# Computed densities of states near the Fermi level for crystals of space group Amm2 that contain tin

Below are 15 crystals of space group Amm2 that contain tin. The columns give their densities of states near the Fermi level. These values come from PBE calculations in FLEUR MaX-R8.1. The geometry of each crystal was first relaxed with PBEsol. The column for mean atomic mass needs no calculation. It follows directly from the formula.

| crystal | DOS within 0.2 eV of the Fermi level (states/eV per atom) | mean atomic mass (u) |
|---|---|---|
| Co3NiSn2 | 1.16 | 78.8 |
| Cr3Fe3Sn2 | 0.82 | 70.1 |
| Ni5AuSn2 | 0.60 | 91.0 |
| Ni4CuAuSn2 | 0.58 | 91.6 |
| Ni3Cu3Sn2 | 0.53 | 75.5 |
| SrScSi2Sn2 | 0.43 | 71.0 |
| NiCu2Ag3Sn2 | 0.41 | 93.4 |
| SrCdSn2 | 0.38 | 109.4 |
| AuPd5Sn2 | 0.37 | 120.8 |
| SnPbSbCl | 0.33 | 120.8 |
| CdSnSbCl | 0.29 | 97.1 |
| Cu3Au3Sn2 | 0.27 | 127.4 |
| Cu2Ag3AuSn2 | 0.27 | 110.6 |
| Ag5AuSn2 | 0.26 | 121.7 |
| Cu5AuSn2 | 0.26 | 94.0 |

Crystals with a higher density of states near the Fermi level mostly have a lower mean atomic mass. This is a tendency, not a strict rule. AuPd5Sn2 and Cu5AuSn2 go against this tendency. AuPd5Sn2 has the higher density of states near the Fermi level, 0.37 states/eV per atom against 0.26 states/eV per atom. Yet its mean atomic mass is higher, 120.8 u against 94.0 u. 5 crystals contain nickel. Their mean density of states near the Fermi level is 0.66 states/eV per atom. The mean for the others is 0.37 states/eV per atom.

Not all of these crystals are known to be makeable. Calculations like these cannot decide that. Some exist only on paper.